Films that contain oxygen: ionisation energy, surface energy and mean nearest-neighbour distance

The table lists ionisation energy, surface energy and mean nearest-neighbour distance for 11 films that contain oxygen. All values were calculated with r2SCAN+rVV10 in the unnamed code.

| crystal | crystal structure | film | ionisation energy (eV) | surface energy (J/m²) | mean nearest-neighbour distance (Å) |
|---|---|---|---|---|---|
| MgSiO3(110) | Cmcm | 7.7 Å | 6.326 | 2.1 | 1.7603 |
| ScIn2Cu3O6(010) | C2/m | 4.9 Å | 4.561 | 1.3 | 1.8721 |
| MgTiO3(0001) | R-3 | 18.5 Å | 6.014 | 1.4 | 1.8916 |
| TaInO4(001) | P2/c | 7.8 Å | 6.905 | 1.8 | 1.9292 |
| In2O3(11-20) | R-3c | 8.3 Å | 6.865 | 1.7 | 2.0884 |
| KLaTiO4(100) | P4/nmm | 7.6 Å | 4.800 | 1.1 | 2.0891 |
| Y2O3(0001) | R-3c | 5.1 Å | 3.528 | 1.6 | 2.1036 |
| NaBiO3(11-20) | R-3 | 8.4 Å | 7.233 | 1.2 | 2.1065 |
| PbO2(010) | Pbcn | 8.9 Å | 7.662 | 1.3 | 2.1085 |
| Ba3Sc2O6(101) | I4/mmm | 8.1 Å | 4.410 | 0.9 | 2.1858 |
| CdO(001) | rock salt | 9.4 Å | 5.001 | 1.0 | 2.3382 |

There is a tendency here. A higher surface energy mostly means a smaller mean nearest-neighbour distance. In2O3(11-20) and ScIn2Cu3O6(010) are one exception. The surface energy of In2O3(11-20) is higher (1.7 J/m² against 1.3 J/m²). But its mean nearest-neighbour distance is larger (2.0884 Å against 1.8721 Å). The highest surface energy in the table belongs to MgSiO3(110). The lowest belongs to Ba3Sc2O6(101).